We consider 17 crystals that contain ruthenium. Their density, net spin moment per atom and volume per atom were calculated with the unnamed code at the PBE level and are listed below.

```
crystal,structure,density (g/cm³),net moment per atom (μB),volume per atom (Å³)
AlRuBi2O6,I4/m,9.1,0.107,11.769
SrRu2PbO6,Pmma,7.9,0.375,12.542
VRuN2,P4/mmm,7.9,0.083,9.442
La2CoRuO6,P2_1/c,7.1,0.500,12.550
BaSrRuPbO6,I-4,7.0,0.239,15.022
MnRuO3,R3c,6.6,0.600,10.338
Sr2RuSnO6,I4/m,6.2,0.200,13.157
Co5Ru3Si8,Cm,6.8,0.050,12.476
Sr2HfRuO6,P4/mmm,6.9,0.208,13.265
TaIr2RuO8,Cmm2,9.8,0.069,11.202
HfRuPb2O6,P4mm,9.6,0.179,13.630
RuBiO3,R3m,8.8,0.183,13.467
Sr2RuO4,I4/mmm,5.8,0.039,13.851
KGdRu2S6,P4/mmm,4.8,0.659,20.358
RuMo,CsCl type,10.9,0.310,15.051
TiRuPb2O6,Pmm2,8.6,0.099,12.671
LaDyRu6C4,P6/mmm,10.3,0.412,12.824
```

Knowing the density of a crystal in this table does not allow a reliable estimate of its volume per atom. Density is obtained by dividing the mean atomic mass by the volume per atom. For a mass in u and a volume in Å³, the quotient is multiplied by 1.6605 to give g/cm³. RuMo shows the highest density in the table (10.9 g/cm³), while the lowest belongs to KGdRu2S6 (4.8 g/cm³).